The table lists the effective hole mass and effective electron mass of 6 crystals of four elements. I calculated all values with PBEsol in CP2K. I took the structures from an earlier relaxation with LDA. Whether each of these crystals can actually be made is not something these calculations show, and some exist only on paper.

```json
[
  {"crystal": "Al2Cu2Se3S", "structure": "C2", "hole mass (mₑ)": 0.36, "electron mass (mₑ)": 0.14},
  {"crystal": "Ba2ZrTiO6", "structure": "P4/mmm", "hole mass (mₑ)": 1.15, "electron mass (mₑ)": 0.53},
  {"crystal": "ScVPb2O6", "structure": "Amm2", "hole mass (mₑ)": 0.46, "electron mass (mₑ)": 1.41},
  {"crystal": "ZrSiGe2O6", "structure": "P4/mmm", "hole mass (mₑ)": 1.43, "electron mass (mₑ)": 0.21},
  {"crystal": "AlGaInAs3", "structure": "Cm", "hole mass (mₑ)": 0.11, "electron mass (mₑ)": 0.05},
  {"crystal": "Ga2Cu2Se3S", "structure": "C2", "hole mass (mₑ)": 0.13, "electron mass (mₑ)": 0.05}
]
```

Crystals that contain oxygen (3 of them) average 0.72 mₑ in effective electron mass, while the others average 0.08 mₑ. Crystals with a larger effective hole mass mostly have a larger effective electron mass as well. ZrSiGe2O6 does not follow this: its effective hole mass is larger than that of ScVPb2O6 (1.43 mₑ against 0.46 mₑ), yet its effective electron mass is smaller (0.21 mₑ against 1.41 mₑ).